**Table of Poisson's ratio, mean nearest-neighbour distance and Debye temperature, crystals of space group Pm**

Listed here are 7 crystals of space group Pm together with their Poisson's ratio, mean nearest-neighbour distance and Debye temperature, each calculated with MACE-MPA-0+D3(BJ) in MACE.

```json
[
  {"crystal": "Li6AsPO8", "Poisson's ratio": 0.2731, "mean nearest-neighbour distance (Å)": 1.753, "elastic Debye temperature (K)": 585},
  {"crystal": "Hf3Si3N8", "Poisson's ratio": 0.3932, "mean nearest-neighbour distance (Å)": 1.811, "elastic Debye temperature (K)": 320},
  {"crystal": "LiScNbAlO6", "Poisson's ratio": 0.2877, "mean nearest-neighbour distance (Å)": 1.894, "elastic Debye temperature (K)": 532},
  {"crystal": "ZrHfTi2Se8", "Poisson's ratio": 0.3105, "mean nearest-neighbour distance (Å)": 2.622, "elastic Debye temperature (K)": 263},
  {"crystal": "Zn5Hg3O8", "Poisson's ratio": 0.4009, "mean nearest-neighbour distance (Å)": 2.036, "elastic Debye temperature (K)": 241},
  {"crystal": "Cs3RbAs4O8", "Poisson's ratio": 0.3053, "mean nearest-neighbour distance (Å)": 2.074, "elastic Debye temperature (K)": 165},
  {"crystal": "Cd2Bi2BrClO4", "Poisson's ratio": 0.3267, "mean nearest-neighbour distance (Å)": 2.281, "elastic Debye temperature (K)": 208}
]
```

Of the crystals in the table, ZrHfTi2Se8 has the largest mean nearest-neighbour distance (2.622 Å) and Li6AsPO8 the smallest (1.753 Å). A higher Debye temperature generally goes together with a smaller mean nearest-neighbour distance in this table. The tendency does not hold for ZrHfTi2Se8 and Cs3RbAs4O8. Although the Debye temperature of ZrHfTi2Se8 is higher (263 K, compared with 165 K), its mean nearest-neighbour distance of 2.622 Å is larger than the 2.074 Å of Cs3RbAs4O8.